## Calculated minimum direct gap, effective hole mass and mean nearest-neighbour distance for crystals that contain gallium

None of the values in this table are measured. The minimum direct gap, effective hole mass and mean nearest-neighbour distance of these 13 crystals that contain gallium come from PBE+D3(BJ) calculations carried out in Quantum ESPRESSO.

| crystal | structure | minimum direct gap (eV) | hole mass (mₑ) | mean nearest-neighbour distance (Å) |
|---|---|---|---|---|
| Ga4Se3S | R3m | 0.919 | 0.260 | 2.4348 |
| Ga2PBr | R3m | 1.448 | 0.571 | 2.5013 |
| GaIn3Se3S | P3m1 | 0.458 | 0.154 | 2.5819 |
| Ga2SeS | P6_3mc | 1.185 | 0.318 | 2.4079 |
| GaInSeS | Cm | 1.430 | 0.322 | 2.4488 |
| AlGaSeS | P3m1 | 1.653 | 0.411 | 2.3962 |
| GaIn3Se2S2 | P3m1 | 0.504 | 0.290 | 2.5539 |
| AlGa5N6 | P-6m2 | 1.720 | 1.704 | 1.8514 |
| Ga4In4Se7S | P3m1 | 0.460 | 0.161 | 2.5482 |
| Ga4SeS3 | P3m1 | 1.376 | 0.358 | 2.3745 |
| Al2GaBN4 | P-6m2 | 1.869 | 0.530 | 1.7584 |
| Ga3InS4 | P3m1 | 1.251 | 0.373 | 2.3943 |
| Ga7InSe8 | P3m1 | 0.609 | 0.184 | 2.4880 |

As a rule, the crystals with a larger effective hole mass also have a larger minimum direct gap, though the rule is not strict. Ga3InS4 and GaInSeS run against this: Ga3InS4 has the larger effective hole mass (0.373 mₑ against 0.322 mₑ), yet its minimum direct gap is smaller (1.251 eV against 1.430 eV).

Averaged over the 3 crystals that contain aluminium, the effective hole mass is 0.882 mₑ, compared with 0.299 mₑ for the remaining ones. Of all the crystals listed, AlGa5N6 has the largest effective hole mass (1.704 mₑ) and GaIn3Se3S the smallest (0.154 mₑ).